## Films that contain niobium: work function and mean nearest-neighbour distance

Table contents: work function and mean nearest-neighbour distance of 11 films that contain niobium, from PBEsol calculations performed with VASP.

```
crystal              crystal structure                    film  work function (eV)  mean nearest-neighbour distance (Å)
NbAl(010)                         Cmmm                   6.4 Å                 4.2                                 2.77
Hf3Ti2Nb4(100)                       –  7 Å, Nb at the surface                 4.6                                 2.76
ScNbGa2Sb2(010)                   Amm2                   3.9 Å                 4.4                                 2.72
NbAl3(100)                      I4/mmm                   7.7 Å                 4.4                                 2.68
KNbS2(11-20)                  P6_3/mmc                   8.5 Å                 2.7                                 2.58
NbMoSi4(0001)                        –  9 Å, Mo at the surface                 4.5                                 2.51
ScNbSi2(100)                    Pmn2_1                   5.5 Å                 3.9                                 2.50
NbSbF(11-20)                       R3m                   7.6 Å                 4.8                                 2.34
Ba6Y3Nb3Te4O14(110)                  –  9 Å, Te at the surface                 4.2                                 2.29
TaNbCN(11-20)                     P3m1                   7.4 Å                 4.3                                 2.13
NbSiC2(11-20)                      R3m                   4.8 Å                 4.3                                 1.89
```

No clear relation between mean nearest-neighbour distance and work function is apparent in this set. The mean nearest-neighbour distance ranges from 1.89 Å for NbSiC2(11-20) to 2.77 Å for NbAl(010).